We calculated the maximum gap near the Fermi level and change in volume per atom of 14 point defects in crystals that contain zinc with HSE06, using the unnamed code, and collected the results in the table.

<table>
<tr><th>crystal</th><th>crystal structure</th><th>defect</th><th>max. gap near the Fermi level (eV)</th><th>change in volume (%)</th></tr>
<tr><td>ZnSnP2</td><td>I-42d</td><td>Ge-doped, cell of 40 atoms</td><td>1.7</td><td>−1.21</td></tr>
<tr><td>Mg2Zn2Hg3Te7</td><td>Cm</td><td>14.3% Sb</td><td>0.3</td><td>−0.36</td></tr>
<tr><td>Mg2ZnSe2S</td><td>Cmc2_1</td><td>Cu-doped, cell of 48 atoms</td><td>2.2</td><td>−0.17</td></tr>
<tr><td>Sr2ZnBiP</td><td>P2_1/m</td><td>Sn-doped, cell of 30 atoms</td><td>0.6</td><td>−0.17</td></tr>
<tr><td>Cu2ZnSnSe4</td><td>I-42m</td><td>Zr-doped, cell of 40 atoms</td><td>1.0</td><td>0.20</td></tr>
<tr><td>Cu2ZnSnS4</td><td>I-42m</td><td>Zr-doped, cell of 32 atoms</td><td>1.5</td><td>0.20</td></tr>
<tr><td>Zn5Be2Se3S4</td><td>R3m</td><td>Sb-doped, cell of 42 atoms</td><td>1.7</td><td>1.06</td></tr>
<tr><td>ZnGeSb2</td><td>I-42d</td><td>Cd-doped, cell of 32 atoms</td><td>0.4</td><td>1.25</td></tr>
<tr><td>ZnTe</td><td>zinc blende</td><td>6.25% Cd</td><td>2.1</td><td>1.25</td></tr>
<tr><td>ZnAg2SiO4</td><td>Pc</td><td>Au-doped, cell of 32 atoms</td><td>1.2</td><td>1.91</td></tr>
<tr><td>ZnSe</td><td>wurtzite</td><td>Sn-doped, cell of 36 atoms</td><td>1.2</td><td>2.92</td></tr>
<tr><td>ZnS</td><td>wurtzite</td><td>Bi-doped, cell of 36 atoms</td><td>2.2</td><td>3.03</td></tr>
<tr><td>ZnCu2GeS4</td><td>I-42m</td><td>12.5% Cl</td><td>0.5</td><td>3.69</td></tr>
<tr><td>Sr2ZnCu2S2O2</td><td>I4/mmm</td><td>25% Cl</td><td>1.2</td><td>5.31</td></tr>
</table>

The maximum gap near the Fermi level does not follow the change in volume per atom in any clear way here.